Calculated band gap and Grüneisen parameter of crystals that contain calcium

Calculated values of the band gap and Grüneisen parameter are reported here for 11 crystals that contain calcium. All calculations were carried out in VASP at the r2SCAN level.

| crystal | band gap (eV) | Grüneisen parameter at 300 K |
|---|---|---|
| CaPbF4 (P4/mmm) | 4.8 | 2.0 |
| CaCd3F8 (Pm-3m) | 4.3 | 1.9 |
| CaCdF4 (P4/mmm) | 4.9 | 1.8 |
| Ca3CdF8 (Pm-3m) | 5.8 | 1.7 |
| CaF2 (Pnma) | 8.7 | 1.7 |
| Ca5Se4S (Immm) | 2.5 | 1.4 |
| CaSi2 (P4_332) | 0.0 | 1.3 |
| CaH2 (Pnma) | 3.5 | 1.2 |
| CaCl2 (Pnnm) | 6.1 | 1.0 |
| CaCl2 (Pbcn) | 6.2 | 0.9 |
| CaHgO2 (R-3m) | 2.6 | 0.9 |

No consistent trend of the Grüneisen parameter with the band gap could be identified in the table. Averaged over the 5 crystals that contain fluorine, the Grüneisen parameter is 1.8, while the remaining crystals average 1.1.